Below are the maximum shift of a host atom, defect formation energy and outward shift of the neighbours of 18 molybdenum vacancies. All values come from calculations with PBE+D3(BJ) in VASP 6.6.1.

| crystal | crystal structure | defect | max. shift of a host atom (Å) | defect formation energy (eV) | mean outward shift of neighbours (Å) |
|---|---|---|---|---|---|
| NbWMo2S8 | P3m1 | Mo vacancy (site 2 of 2), cell of 35 atoms | 0.1 | 6.929 | 0.05 |
| WMo3Se2S6 | P-6m2 | Mo vacancy (site 1 of 2), cell of 35 atoms | 0.1 | 6.796 | 0.05 |
| TiMo3S8 | P-6m2 | Mo vacancy (site 2 of 2), cell of 35 atoms | 0.1 | 6.942 | 0.05 |
| WMoTeS3 | P3m1 | Mo vacancy, cell of 23 atoms | 0.1 | 6.675 | 0.03 |
| Mo4TeSe3S4 | P3m1 | Mo vacancy (site 3 of 4), cell of 35 atoms | 0.2 | 5.700 | 0.02 |
| WMoS4 | P-6m2 | Mo vacancy, +2% biaxial strain in the (0001) plane, cell of 23 atoms | 0.0 | 6.876 | 0.02 |
| Mo4TeSe4S3 | Pm | Mo vacancy (next to 3 S, 2 Se and 1 Te), cell of 23 atoms | 0.7 | 4.709 | 0.00 |
| WMo3S8 | Imm2 | Mo vacancy (site 2 of 2), cell of 23 atoms | 0.1 | 6.747 | -0.01 |
| TiWMo2Se8 | P-6m2 | Mo vacancy, cell of 35 atoms | 0.0 | 5.498 | -0.01 |
| WMoSeS3 | P3m1 | Mo vacancy (next to 3 S and 3 Se), cell of 35 atoms | 0.1 | 5.741 | -0.03 |
| Mo2Se3S | P3m1 | Mo vacancy (next to 3 S and 3 Se), cell of 23 atoms | 0.1 | 5.822 | -0.03 |
| VWMo2Se8 | P-6m2 | Mo vacancy, cell of 35 atoms | 0.1 | 5.463 | -0.03 |
| NbMo3Se8 | Pmm2 | Mo vacancy (site 3 of 3), cell of 23 atoms | 0.0 | 5.246 | -0.04 |
| Mo4Se7S | P3m1 | Mo vacancy (site 2 of 4), cell of 35 atoms | 0.0 | 5.375 | -0.04 |
| Mo2SeS3 | Pmn2_1 | Mo vacancy (next to 3 S and 3 Se), cell of 23 atoms | 0.4 | 5.828 | -0.06 |
| NbMoSe4 | P-6m2 | Mo vacancy, cell of 23 atoms | 0.1 | 4.966 | -0.07 |
| Mo2TeSeS2 | P3m1 | Mo vacancy (next to 3 S and 3 Te), cell of 23 atoms | 0.2 | 3.939 | -0.07 |
| WMoSe3S | P3m1 | Mo vacancy, −2% biaxial strain in the (0001) plane, cell of 23 atoms | 0.1 | 4.982 | -0.10 |

There is a general trend in the table. When the defect formation energy is higher, the outward shift of the neighbours is in most cases larger as well. The trend does not hold for the Mo vacancy in Mo2SeS3 and the Mo vacancy in Mo4TeSe4S3. Although the Mo vacancy in Mo2SeS3 has the higher defect formation energy, 5.828 eV compared with 4.709 eV, its outward shift of the neighbours of -0.06 Å is smaller than that of the Mo vacancy in Mo4TeSe4S3, 0.00 Å. The 13 crystals that contain selenium have a mean defect formation energy of 5.390 eV. For the others, the mean is 6.834 eV.

The energies are for neutral defects, where atoms are exchanged with the pure elements.